Transverse speed of sound, formation energy and Young's modulus across a set of crystals that contain sulfur

The table lists transverse speed of sound, formation energy and Young's modulus for 11 crystals that contain sulfur. All values were calculated with PET-OMat-S in UPET.

```
crystal        structure  transverse speed of sound (km/s)  formation energy (eV/atom)  Young's modulus (GPa)
CdSnS2              Pmmm                             2.111                     −0.4541                   63.2
Cd4TeSe2S             P1                             1.677                     −0.5745                   39.7
CdHgSeS             Ima2                             1.583                     −0.3891                   41.9
La4SeS3            Pm-3m                             2.277                     −2.1113                   80.0
TlAgTeS               P1                             1.421                     −0.1302                   34.3
Hg4TeS3            P-43m                             1.424                     −0.1128                   39.7
Cd2HgSe2S           Imm2                             1.587                     −0.4675                   40.2
Zn2Cd3Te2Se2S         Cm                             1.846                     −0.5617                   47.7
Sn6Te3Se2S          C2/m                             1.821                     −0.3554                   51.9
ZnCuS2             P-4m2                             2.179                     −0.4553                   55.4
Cd3SeS2             Imm2                             1.849                     −0.6366                   44.9
```

Sorting by transverse speed of sound gives a rough picture of the formation energy. Crystals with a higher transverse speed of sound mostly have a lower formation energy. Compare CdSnS2 with Cd4TeSe2S. The transverse speed of sound is 2.111 km/s for CdSnS2 and 1.677 km/s for Cd4TeSe2S, so it is higher for CdSnS2. The formation energy is −0.4541 eV/atom for CdSnS2 and −0.5745 eV/atom for Cd4TeSe2S, which is higher for CdSnS2. The formation energy is highest for Hg4TeS3 (−0.1128 eV/atom) and lowest for La4SeS3 (−2.1113 eV/atom).